For 10 sheets that contain hafnium, we calculated the band gap, electron affinity and mean nearest-neighbour distance with optB88-vdW in CP2K, and the results are gathered in the table below.

| crystal | form | band gap (eV) | electron affinity (eV) | mean nearest-neighbour distance (Å) |
|---|---|---|---|---|
| HfO2 | single layer | 5.09 | 3.20 | 2.092 |
| HfSnO3 | single layer | 3.70 | 1.91 | 2.099 |
| HfGeO3 | single layer | 3.27 | 2.57 | 2.043 |
| HfS2 | 4 layers | 1.26 | 5.45 | 2.549 |
| ZrHfS4 | 3 layers | 1.09 | 5.70 | 2.555 |
| ZrHfSnSeS5 | single layer | 0.76 | 5.78 | 2.553 |
| ZrHfSe2S2 | single layer | 0.76 | 5.30 | 2.597 |
| HfSeS | 2 layers | 0.70 | 5.39 | 2.588 |
| Hf2TiS6 | single layer | 0.65 | 5.91 | 2.485 |
| ZrHfSnSe6 | single layer | 0.41 | 5.62 | 2.674 |

Among these crystals, ZrHfSnSe6 has the largest mean nearest-neighbour distance, at 2.674 Å, and HfGeO3 the smallest mean nearest-neighbour distance, at 2.043 Å. Crystals with a larger mean nearest-neighbour distance mostly have a smaller band gap, although this is a tendency rather than a strict rule. Compare ZrHfS4 with Hf2TiS6. Although the mean nearest-neighbour distance of ZrHfS4 (2.555 Å) is larger than that of Hf2TiS6 (2.485 Å), the band gap of ZrHfS4 (1.09 eV) is larger than that of Hf2TiS6 (0.65 eV).